Crystals of four elements: effective electron mass and band gap

Below are effective electron mass and band gap for 10 crystals of four elements. The values come from vdW-DF-cx calculations run in SIESTA. These calculations used structures already relaxed with r2SCAN. The mean atomic mass is not a calculated result. It follows from the formula.

```
crystal             electron mass (mₑ)  band gap (eV)  mean atomic mass (u)
AlIn2As2P (Cm)                     0.1            0.7                 72.91
Sc2PbB2Se7 (R32)                   2.3            1.9                 72.63
La3Ti2N3O4 (I-4m2)                 0.4            1.0                 51.54
Sr2ZrSnO6 (I4/m)                   0.5            4.0                 48.12
YSc3In2N6 (Amm2)                   0.4            0.8                 44.79
BaSrTi2O6 (P4mm)                   0.6            1.8                 41.67
BaSrTi2O6 (P4/mmm)                 0.6            1.8                 41.67
ZrHfTi2O8 (P422)                   3.1            3.0                 41.12
Ga3BP2N2 (P-4m2)                   0.2            0.4                 38.74
LaYAl2O6 (Imm2)                    0.8            4.1                 37.78
```

Of all entries, ZrHfTi2O8 shows the largest effective electron mass (3.1 mₑ) and AlIn2As2P the smallest (0.1 mₑ). As a rule, where the effective electron mass is larger, the band gap is larger too. The tendency does not always hold. For Sc2PbB2Se7, the effective electron mass is larger than for Sr2ZrSnO6 (2.3 mₑ against 0.5 mₑ), and still its band gap is smaller (1.9 eV against 4.0 eV).